Using VASP with PBEsol, the electron affinity, ionisation energy and band gap were calculated for 11 films that contain nitrogen, and the results are gathered in the table. The crystal structures had been relaxed beforehand with PBE.

\begin{tabular}{lrrrrr}
\hline
crystal & crystal structure & film & electron affinity (eV) & ionisation energy (eV) & band gap (eV) \\
\hline
Al2PN(11-20) & P3m1 & 8.7 Å & 4.0 & 5.1 & 1.05 \\
AlN(110) & zinc blende & 6.2 Å & 3.4 & 5.8 & 2.40 \\
ScAlN2(11-20) & P3m1 & 5.0 Å & 2.6 & 4.3 & 1.71 \\
YAl3N4(100) & C2/m & 9.9 Å & 2.7 & 3.9 & 1.18 \\
YN(001) & rock salt & 12.3 Å & 3.1 & 3.3 & 0.15 \\
Si2N2O(010) & Cmc2\_1 & 8.3 Å & 3.7 & 6.6 & 2.87 \\
GaN(10-10) & wurtzite & 8.4 Å & 4.3 & 5.7 & 1.47 \\
TaNO(001) & P2\_1/c & 10.3 Å & 5.1 & 7.0 & 1.83 \\
YAlN2(11-20) & R3m & 3.4 Å & 2.0 & 3.3 & 1.34 \\
BN(11-20) & wurtzite & 3.8 Å & 4.1 & 6.3 & 2.10 \\
InN(11-20) & wurtzite & 10.7 Å & 5.1 & 5.4 & 0.33 \\
\hline
\end{tabular}

The band gap spans from 0.15 eV for YN(001) up to 2.87 eV for Si2N2O(010). Broadly, crystals with a larger band gap also tend to have a higher ionisation energy. Not every crystal follows this pattern. Compare YAlN2(11-20) and InN(11-20), whose band gap values are 1.34 eV and 0.33 eV, respectively. Although the band gap of YAlN2(11-20) is larger, its ionisation energy (3.3 eV) is lower than that of InN(11-20) (5.4 eV). A similar case is AlN(110) compared with TaNO(001). Although the band gap of AlN(110) is larger (2.40 eV versus 1.83 eV), its ionisation energy is lower, at 5.8 eV compared with 7.0 eV. Of the crystals in the table, 3 contain yttrium. Their mean band gap is 0.89 eV, against 1.72 eV for the others.